# Data set on crystals that contain antimony: density, mean nearest-neighbour distance and formation energy

This section reports the density, mean nearest-neighbour distance and formation energy of 9 crystals that contain antimony. The values were calculated with VASP, using PBEsol. The column of mean atomic mass is given for reference and follows from the formula alone.

| crystal | structure | density (g/cm³) | mean nearest-neighbour distance (Å) | formation energy (eV/atom) | mean atomic mass (u) |
|---|---|---|---|---|---|
| Sc3SbTe5Se | Cm | 5.6 | 2.821 | -0.949 | 97.4 |
| AlSb2P2N | P3m1 | 4.6 | 2.340 | 0.204 | 57.7 |
| NbSb2PO10 | Pm | 4.5 | 1.806 | -1.710 | 37.7 |
| Al5Sb2As2P | R3m | 3.7 | 2.479 | -0.278 | 55.9 |
| In5Au3Sn3Sb | Amm2 | 8.9 | 2.853 | -0.118 | 136.9 |
| La2SbO2 | I4/mmm | 6.5 | 2.599 | -2.775 | 86.3 |
| BiSbO4 | P-4m2 | 8.6 | 2.180 | -1.178 | 65.8 |
| Al2GaIn5Sb2As6 | Pm | 5.2 | 2.576 | -0.180 | 86.9 |
| SrCaMg4Sb4 | C2/m | 4.1 | 2.931 | -0.734 | 71.2 |

In general, the mean atomic mass is higher where the density is higher. A counterexample is BiSbO4, whose density (8.6 g/cm³) is higher than that of Al2GaIn5Sb2As6 (5.2 g/cm³) but whose mean atomic mass (65.8 u) is lower than the value for Al2GaIn5Sb2As6 (86.9 u). The lower density of Al2GaIn5Sb2As6 compared with BiSbO4 is explained by its volume per atom of 27.6 Å³, against 12.7 Å³, which outweighs its heavier atoms.